## Films with (0001) faces and their surface energy, electron affinity, ionisation energy and minimum direct gap

Here we collect 7 films with (0001) faces. For each one the table gives the surface energy, electron affinity, ionisation energy and minimum direct gap, calculated with PBE+D3(BJ) using CP2K.

```
crystal	crystal structure	film	surface energy (J/m²)	electron affinity (eV)	ionisation energy (eV)	minimum direct gap (eV)
SnO2(0001)	P3_121	10.4 Å	1.0	5.676	7.215	1.6
Si3N4(0001)	P6_3/m	5.9 Å	3.0	3.839	6.373	2.6
In2O3(0001)	R-3c	7.3 Å	1.3	5.260	6.746	1.5
GeO2(0001)	P3_121	11.6 Å	0.8	4.728	8.218	3.7
Ge3N4(0001)	P6_3/m	7.8 Å	2.2	5.346	6.006	0.7
SiO2(0001)	P3_221	5.5 Å	2.4	4.823	8.509	3.8
AlGaO3(0001)	R-3	8.8 Å	1.4	3.081	6.607	3.5
```

If you compare pairs of crystals, the one with the larger minimum direct gap mostly also has the higher ionisation energy. The tendency does not hold for Si3N4(0001) and In2O3(0001). The minimum direct gap of Si3N4(0001) is 2.6 eV and that of In2O3(0001) is 1.5 eV, but the ionisation energy of Si3N4(0001) (6.373 eV) is lower than that of In2O3(0001) (6.746 eV).

Another exception is AlGaO3(0001): it has a larger minimum direct gap than SnO2(0001) (3.5 eV versus 1.6 eV), but its ionisation energy is lower (6.607 eV versus 7.215 eV). The minimum direct gap ranges from 0.7 eV for Ge3N4(0001) up to 3.8 eV for SiO2(0001).